**Band gaps computed for crystals that contain silicon**

The band gaps given here for 8 crystals that contain silicon are results of PBEsol calculations carried out with GPAW with local orbitals. The calculations were based on structures previously relaxed with PBE. The mean atomic mass column follows directly from the formula, not from the calculations.

<table>
<tr><th>crystal</th><th>structure</th><th>mean atomic mass (u)</th><th>band gap (eV)</th></tr>
<tr><td>Si2N2O</td><td>Cmc2_1</td><td>20.04</td><td>4.99</td></tr>
<tr><td>SiGe3O8</td><td>C2</td><td>31.16</td><td>3.57</td></tr>
<tr><td>SiC</td><td>P6_3mc</td><td>20.05</td><td>2.17</td></tr>
<tr><td>SiSn3O8</td><td>C2</td><td>42.68</td><td>2.14</td></tr>
<tr><td>SiGe</td><td>Cm</td><td>50.36</td><td>0.55</td></tr>
<tr><td>Co3PtSi4</td><td>R3</td><td>60.53</td><td>0.00</td></tr>
<tr><td>HfIrSi2</td><td>Pmn2_1</td><td>106.72</td><td>0.00</td></tr>
<tr><td>Au2SiP2</td><td>Cmcm</td><td>96.79</td><td>0.00</td></tr>
</table>

Si2N2O and SiC have nearly the same mean atomic mass (20.04 u and 20.05 u), but their band gap differs clearly (4.99 eV and 2.17 eV). Crystals with a higher mean atomic mass tend to have a smaller band gap. An exception is SiGe3O8: its mean atomic mass is higher than that of SiC (31.16 u against 20.05 u), yet its band gap is larger (3.57 eV against 2.17 eV). A mean band gap of 3.57 eV is found for the 3 crystals that contain oxygen, compared with 0.54 eV for the rest.